Here are 11 crystals that contain selenium. The columns show density and mean nearest-neighbour distance. These are calculated values. The method is bond-order, and the program is LAMMPS. The mean atomic mass is known from the formula alone. The calculations do not produce it.

| crystal | mean atomic mass (u) | density (g/cm³) | mean nearest-neighbour distance (Å) |
|---|---|---|---|
| CdSe (wurtzite) | 95.69 | 5.75 | 2.6175 |
| Cd4TeSe3 (P3m1) | 101.77 | 5.82 | 2.6343 |
| Cd4TeSe3 (P-43m) | 101.77 | 5.81 | 2.6467 |
| Cd3TeSe2 (Cmc2_1) | 103.80 | 5.83 | 2.6493 |
| Cd2TeSe (R3m) | 107.85 | 5.84 | 2.6625 |
| Cd2TeSe (Ima2) | 107.85 | 5.85 | 2.6652 |
| Cd2TeSe (C2) | 107.85 | 5.85 | 2.6730 |
| Cd5Te3Se2 (I-4m2) | 110.28 | 5.85 | 2.7016 |
| Cd4Te3Se (Cc) | 113.93 | 5.86 | 2.7122 |
| Cd4Te3Se (Pm) | 113.93 | 5.85 | 2.7131 |
| Cd3Te2Se (I-4m2) | 111.90 | 5.86 | 2.7192 |

The mean nearest-neighbour distance tends to follow the mean atomic mass. Crystals whose mean atomic mass is higher mostly have a mean nearest-neighbour distance that is larger. Cd4Te3Se (Cc) and Cd3Te2Se break this trend. Cd4Te3Se (Cc) has the higher mean atomic mass of the two, 113.93 u against 111.90 u. Yet its mean nearest-neighbour distance is smaller: 2.7122 Å against 2.7192 Å. The top value of the mean nearest-neighbour distance belongs to Cd3Te2Se: 2.7192 Å. The bottom value belongs to CdSe: 2.6175 Å.